**Calculated minimum direct gap and ionisation energy of films with (10-10) faces**

Calculations were carried out with GPAW 26.7.0 at the rSCAN level for 8 films with (10-10) faces. The minimum direct gap and ionisation energy obtained are listed below. The crystal structures had been relaxed beforehand with PBEsol.

| crystal | crystal structure | film | minimum direct gap (eV) | ionisation energy (eV) |
|---|---|---|---|---|
| AlP(10-10) | wurtzite | 16.7 Å | 2.27 | 6.0 |
| Ge(10-10) | P6_3/mmc | 10.4 Å, H-capped | 0.96 | 4.5 |
| GaInCu2O4(10-10) | P-3m1 | 5.4 Å | 1.30 | 5.2 |
| Sc2GaInO6(10-10) | P-3m1 | 5.8 Å | 2.22 | 6.2 |
| GaAs(10-10) | wurtzite | 3.5 Å | 2.24 | 5.6 |
| BP(10-10) | wurtzite | 13.8 Å | 1.65 | 5.1 |
| LiGaS2(10-10) | P-3m1 | 18.3 Å | 1.83 | 6.7 |
| GaP(10-10) | – | 10 Å, P at the surface | 1.80 | 5.6 |

Crystals with a higher ionisation energy tend to have a larger minimum direct gap as well. A departure from this tendency is seen for LiGaS2(10-10) and AlP(10-10). Although the ionisation energy of LiGaS2(10-10) (6.7 eV) is higher than that of AlP(10-10) (6.0 eV), its minimum direct gap is smaller, at 1.83 eV against 2.27 eV. When the crystals are divided according to whether they contain gallium, mean ionisation energies of 5.9 eV (for the 5 that do) and 5.2 eV (for the others) are found. The ionisation energy ranges from 4.5 eV for Ge(10-10) to 6.7 eV for LiGaS2(10-10).